Calculated minimum direct gap and electron affinity of films with (11-20) faces

All minimum direct gap and electron affinity values for the 13 films with (11-20) faces below were calculated in SIESTA at the PBEsol level. The crystal structures used here had been relaxed beforehand with PBE.

| crystal | crystal structure | film | minimum direct gap (eV) | electron affinity (eV) |
|---|---|---|---|---|
| Ga5Sb3As2(11-20) | R3m | 6.4 Å | 0.4 | 4.503 |
| GaInAsN(11-20) | P3m1 | 7.4 Å | 0.6 | 4.348 |
| Si6GeC(11-20) | P3m1 | 9.2 Å | 0.6 | 4.460 |
| Ga4As3P(11-20) | R3m | 6.0 Å | 0.6 | 4.716 |
| BeGeAs2(11-20) | R3m | 7.7 Å | 0.7 | 4.698 |
| Ge2SnTe2Se(11-20) | P3m1 | 6.3 Å | 0.9 | 4.265 |
| ZnSiN2(11-20) | P3m1 | 10.7 Å | 1.0 | 4.058 |
| GaInSbAs(11-20) | R3m | 4.4 Å | 1.6 | 3.658 |
| Zn4CdSeS4(11-20) | R3m | 7.9 Å | 2.2 | 3.806 |
| CdHgAsI(11-20) | R3m | 4.6 Å | 2.4 | 3.308 |
| KBrO3(11-20) | R3m | 18.1 Å | 4.0 | 2.371 |
| YAlO3(11-20) | R-3c | 10.6 Å | 4.0 | 2.453 |
| BN(11-20) | wurtzite | 8.9 Å | 4.2 | 2.930 |

The electron affinity is largest for Ga4As3P(11-20), at 4.716 eV, and smallest for KBrO3(11-20), at 2.371 eV. There is a general tendency for the electron affinity to be smaller in crystals whose minimum direct gap is larger.

Ga4As3P(11-20) and Ga5Sb3As2(11-20) go against this: Ga4As3P(11-20) has the larger minimum direct gap of the two (0.6 eV against 0.4 eV), yet its electron affinity is larger (4.716 eV against 4.503 eV). Averaged over the 3 entries that contain germanium, the electron affinity is 4.474 eV, compared with 3.615 eV for the rest.